**Calculated formation energy, volume per atom and density of crystals of space group P4/nmm**

Listed below are the formation energy, volume per atom and density of 9 crystals of space group P4/nmm, as calculated with r2SCAN using VASP. The mean atomic mass depends only on the chemical formula and is therefore not a result of the calculations.

| crystal | formation energy (eV/atom) | mean atomic mass (u) | volume per atom (Å³) | density (g/cm³) |
|---|---|---|---|---|
| AlFe2Co4Si | -0.4479 | 50 | 11.14 | 7.502 |
| NbCrC | -0.3564 | 52 | 11.54 | 7.528 |
| TiWN | -0.3405 | 82 | 11.92 | 11.407 |
| NbMoC | -0.4760 | 67 | 13.02 | 8.538 |
| NbWC | -0.4315 | 96 | 13.13 | 12.176 |
| CaHF | -2.4488 | 20 | 13.43 | 2.477 |
| BaHgAsF | -1.9222 | 108 | 23.41 | 7.658 |
| CsAgCl2 | -1.4577 | 78 | 31.59 | 4.096 |
| KMgSb | -0.7407 | 62 | 31.95 | 3.208 |

The largest volume per atom in the table is found for KMgSb, at 31.95 Å³, and the smallest for AlFe2Co4Si, at 11.14 Å³. Where the formation energy is higher, the volume per atom is mostly smaller. This trend is not followed by KMgSb and CaHF. For KMgSb, the formation energy is -0.7407 eV/atom and the volume per atom is 31.95 Å³, while for CaHF they are -2.4488 eV/atom and 13.43 Å³. Thus the formation energy of KMgSb is higher, but its volume per atom is larger. Another deviation is observed for TiWN and AlFe2Co4Si. The higher formation energy is obtained for TiWN (-0.3405 eV/atom, against -0.4479 eV/atom for AlFe2Co4Si), but the volume per atom of TiWN, 11.92 Å³, is larger than the value of 11.14 Å³ obtained for AlFe2Co4Si. Along the series NbCrC 11.54 Å³, NbMoC 13.02 Å³, NbWC 13.13 Å³, in which one element is replaced by the one below it in the same group, the volume per atom increases at each step. A mean volume per atom of 12.56 Å³ is obtained for the 3 crystals that contain niobium, compared with 20.57 Å³ for the rest.